Maximum zone-centre phonon frequency without LO shift, elastic constant C44 and elastic constant C12 of crystals of space group P4/mmm

Consider the 10 crystals of space group P4/mmm in the table below, whose maximum zone-centre phonon frequency without LO shift, elastic constant C44 and elastic constant C12 have been obtained from PET-MAD-S 1.6 calculations run in UPET.

| crystal | max. phonon at Γ, no LO shift (cm⁻¹) | C44 (GPa) | C12 (GPa) |
|---|---|---|---|
| RbBr2F | 287.65 | 0 | 9.63 |
| Cs2LiAsBr6 | 202.77 | 10 | 15.34 |
| Cs2AgAsBr6 | 168.19 | 10 | 19.14 |
| BaSrLi2Cl6 | 372.08 | 21 | 29.45 |
| BaZrIn6 | 149.38 | 33 | 39.51 |
| CaMg2Pb | 195.48 | 9 | 40.08 |
| K2TaSbO6 | 811.94 | 107 | 64.39 |
| CuPt2W | 211.17 | 135 | 101.90 |
| TaNb2AlW4 | 298.00 | 96 | 133.87 |
| InPt6Sb | 164.89 | 65 | 145.81 |

- Broadly speaking, the crystals with a higher elastic constant C12 are also those with a higher elastic constant C44, though the link is a tendency rather than a rule.
- A case that runs against it is CaMg2Pb, whose elastic constant C12 of 40.08 GPa exceeds the 29.45 GPa of BaSrLi2Cl6, while its elastic constant C44 of 9 GPa is lower than the value for BaSrLi2Cl6, 21 GPa.
- Once more the tendency fails for InPt6Sb and K2TaSbO6. Of the two, InPt6Sb shows the higher elastic constant C12, 145.81 GPa against 64.39 GPa, but InPt6Sb's elastic constant C44 of 65 GPa is lower than the value of 107 GPa obtained for K2TaSbO6.